## Crystals of three elements: computed effective hole mass and effective electron mass

The effective hole mass and effective electron mass of 16 crystals of three elements, calculated at the r2SCAN level with VASP, are listed in the table. The geometries used here were obtained from an earlier relaxation with PBEsol. The values of the mean atomic mass are derived from the composition alone and are not results of the calculations.

```
crystal,mean atomic mass (u),hole mass (mₑ),electron mass (mₑ)
YAlO3 (cubic perovskite),33,0.8,0.472
Cd3SeS2 (P31m),80,0.4,0.138
Si3Ge3N8 (R-3m),30,0.8,0.373
ScAlN2 (P2/m),25,0.5,0.355
MnGeO3 (R-3),35,2.5,0.326
FeTeS (Pmn2_1),72,0.6,0.442
HfSn3S8 (R-3m),66,0.9,0.407
Sc2SeO2 (I4/mmm),40,0.5,3.182
Si3CO8 (Cmmm),19,1.4,0.550
InBN2 (R-3m),38,0.5,0.718
YInN2 (R-3m),58,0.4,0.388
Na5Li3Te4 (P-43m),54,0.7,0.251
Si5GeN8 (Cc),23,1.4,0.483
GdLuO3 (P3m1),76,0.9,2.241
SnSiO4 (I4_1md),35,1.4,0.297
ScB4N5 (R3m),16,0.7,2.759
```

The upper end of the effective electron mass range is occupied by Sc2SeO2 (3.182 mₑ) and the lower end by Cd3SeS2 (0.138 mₑ). For the crystals considered here, effective electron mass and mean atomic mass vary largely independently of each other. The mean effective electron mass is 2.099 mₑ for the 3 members that contain scandium and 0.545 mₑ for the remainder of the set.